## Exercise: mean nearest-neighbour distance and Debye temperature across crystals that contain tellurium

The table below lists the calculated mean nearest-neighbour distance and Debye temperature of 11 crystals that contain tellurium, obtained with PET-OMat-S in UPET 0.3.1. Unlike the other columns, the mean atomic mass comes from the chemical formula, not from the calculations.

| crystal | structure | mean nearest-neighbour distance (Å) | elastic Debye temperature (K) | mean atomic mass (u) |
|---|---|---|---|---|
| MgBe4CdTe6 | P3 | 2.52 | 238.7 | 78.2 |
| Zn2TeSe | I-42d | 2.54 | 235.3 | 84.3 |
| PdSnTe2S2 | P2/m | 2.61 | 185.5 | 90.7 |
| Mg2Cd2Te3Se | Pmmm | 2.93 | 239.7 | 91.9 |
| MnZn2Te3 | Imm2 | 2.69 | 187.9 | 94.7 |
| Sn7TeSe6 | C2/m | 3.03 | 205.9 | 102.3 |
| AlGaAg2Te4 | I-4 | 2.70 | 182.7 | 102.9 |
| SnPbTeS | P4/mmm | 3.11 | 193.3 | 121.4 |
| ZnAu2GeTe4 | I-4 | 2.70 | 168.5 | 130.3 |
| Cd2Hg3Te4Se | Cm | 2.81 | 146.3 | 141.6 |
| Hg3Te2Se | Imm2 | 2.78 | 143.0 | 156.0 |

Mean atomic mass and Debye temperature tend to move in opposite directions here, a higher mean atomic mass mostly coming with a lower Debye temperature. Sn7TeSe6 runs against this trend. Its mean atomic mass is higher than that of PdSnTe2S2 (102.3 u against 90.7 u), yet its Debye temperature is higher (205.9 K against 185.5 K). Similar mean atomic mass does not guarantee similar Debye temperature, as PdSnTe2S2 (90.7 u, 185.5 K) and Mg2Cd2Te3Se (91.9 u, 239.7 K) show.